### Films with (11-20) faces: calculated electron affinity and band gap

The electron affinity and band gap reported here for 11 films with (11-20) faces are calculated values. I obtained them with PBEsol, as implemented in SIESTA, and list them in the table. For the geometries, I used structures relaxed beforehand with a different method, r2SCAN.

```
crystal           crystal structure             film  electron affinity (eV)  band gap (eV)
AlGa3InP5(11-20)                R3m            5.9 Å                     4.9            0.5
In3AsPN(11-20)                 P3m1            6.0 Å                     4.4            0.5
Al2SbP(11-20)                  P3m1           14.3 Å                     3.9            0.7
Al2In2P3N(11-20)               P3m1            3.8 Å                     3.4            2.1
LuZnCuAs2(11-20)               P3m1            4.0 Å                     3.2            1.3
Ga2PN(11-20)                   P3m1            3.5 Å                     3.1            2.2
ScInN2(11-20)                  P3m1            7.1 Å                     3.0            1.4
Si2Ge3Sn(11-20)                P3m1  4.1 Å, H-capped                     2.8            2.1
MgScGaO4(11-20)                 R3m            6.6 Å                     2.4            3.3
NaS(11-20)                 P6_3/mmc            8.9 Å                     2.3            1.4
CsLuS2(11-20)                  R-3m            7.9 Å                     1.5            2.4
```

Splitting the table, the 4 crystals that contain indium average 1.1 eV in band gap, while the others average 1.9 eV. Crystals with a larger electron affinity tend to have a smaller band gap, although the trend is not strict. The trend breaks down for Ga2PN(11-20) relative to NaS(11-20). Its electron affinity is larger, at 3.1 eV against 2.3 eV, but its band gap is larger, at 2.2 eV against 1.4 eV.